# Calculated defect formation energy and gap between filled and empty levels of point defects in crystals that contain yttrium

The table below lists the defect formation energy and gap between filled and empty levels of 7 point defects in crystals that contain yttrium, all calculated with PBEsol in the unnamed plane-wave code.

```
crystal,crystal structure,defect,defect formation energy (eV),gap between filled and empty levels (eV)
YNiBi,half-Heusler,"Bi interstitial, cell of 25 atoms",4.60,0.000
YSc2Ga2N5,R-3m,"H interstitial, cell of 31 atoms",0.87,0.000
YPtSb,half-Heusler,"Sb-on-Y antisite, cell of 24 atoms",3.30,0.269
Y2ScGaN4,R3m,"O interstitial, cell of 33 atoms",-0.16,0.558
YPdBi,half-Heusler,"Bi vacancy, cell of 23 atoms",3.77,0.000
LaY3O6,P3m1,"La-on-Y antisite (site 3 of 3), cell of 30 atoms",0.43,4.044
Y2ScAlO6,R3,"Sc-on-Y antisite (site 2 of 2), cell of 40 atoms",0.49,4.487
```

As for the defect formation energy, the two ends of the range are marked by the Bi interstitial in YNiBi with 4.60 eV and by the O interstitial in Y2ScGaN4 with -0.16 eV. Crystals with a larger gap between filled and empty levels tend to have a lower defect formation energy. Contrary to this tendency, the Sc-on-Y antisite in Y2ScAlO6 has a larger gap between filled and empty levels than the O interstitial in Y2ScGaN4 (4.487 eV against 0.558 eV), while its defect formation energy is higher (0.49 eV against -0.16 eV). A mean defect formation energy of 0.40 eV is found for the 3 crystals that contain scandium, against 3.02 eV for all the others.